**Overview of crystals that contain antimony with calculated minimum direct gaps**

This table gives calculated values, not measured ones: the minimum direct gaps of 8 crystals that contain antimony, obtained with GLLB-SC in GPAW. All calculations use structures relaxed beforehand with PBE. The calculations do not produce the mean atomic mass. It comes directly from the chemical formula.

```
crystal     structure  minimum direct gap (eV)  mean atomic mass (u)
CoSbS           P2_13                    1.000                    71
Ba2ZnBiSb        Ima2                    0.952                   134
AlGa2SbAs2       Imm2                    0.612                    73
GaSbTe3            Cc                    1.268                   115
Ca2SbF           R-3m                    2.364                    55
TaSbO5             Pm                    3.575                    55
NaLiSb2F12       R-3m                    8.888                    31
Al2SbAs           R3m                    1.159                    63
```

The minimum direct gap ranges from 0.612 eV for AlGa2SbAs2 to 8.888 eV for NaLiSb2F12. Where the minimum direct gap is larger, the mean atomic mass is mostly lower. Counter to this tendency, the mean atomic mass of GaSbTe3 (115 u) is higher than that of CoSbS (71 u), even though the minimum direct gap of GaSbTe3 is larger (1.268 eV vs 1.000 eV).